For 10 platinum-doped crystals, the change in volume per atom, distance to the site's neighbours and substitution energy were calculated with PET-OMat-S, using UPET. The results are given in the table below.

```
crystal   crystal structure                                                              defect  change in volume (%)  mean distance to neighbours (Å)  substitution energy (eV)
Ta3Au                 Pm-3n                                          Pt-doped, cell of 32 atoms                 -0.35                           2.9010                     -1.53
NaPd3                I4/mmm                                          Pt-doped, cell of 32 atoms                 -0.06                           2.8343                     -0.03
CrIr3            Cu3Au type                                          Pt-doped, cell of 32 atoms                  0.18                           2.7204                      0.06
RhMo                   R-3m  Pt-doped, −1% biaxial strain in the (0001) plane, cell of 32 atoms                  0.21                           2.7464                     -0.23
Pd2Si                 P-62m                                          Pt-doped, cell of 27 atoms                  0.24                           2.4310                     -0.12
TiN               rock salt                                          Pt-doped, cell of 54 atoms                  0.72                           2.2103                      7.31
Al4NiRu3              Im-3m                                          Pt-doped, cell of 32 atoms                  0.86                           2.6277                     -0.93
TiO2               I4_1/amd                                          Pt-doped, cell of 30 atoms                  1.06                           2.0118                      8.56
Ni                      fcc                                          Pt-doped, cell of 27 atoms                  2.02                           2.5317                     -0.17
NiSi2              fluorite                                          Pt-doped, cell of 24 atoms                  2.86                           2.4687                      0.01
```

Of the crystals in the table, Pt-doped TiO2 has the highest substitution energy, at 8.56 eV, and Pt-doped Ta3Au has the lowest, at -1.53 eV. The distance to the site's neighbours and the substitution energy mostly move in opposite directions. A crystal with a larger distance to the site's neighbours usually has a lower substitution energy. One exception: Pt-doped NaPd3 has a larger distance to the site's neighbours than Pt-doped Al4NiRu3 (2.8343 Å against 2.6277 Å), while the substitution energy of Pt-doped NaPd3 is higher (-0.03 eV against -0.93 eV). The energies listed assume neutral defects and atoms exchanged with the pure elements.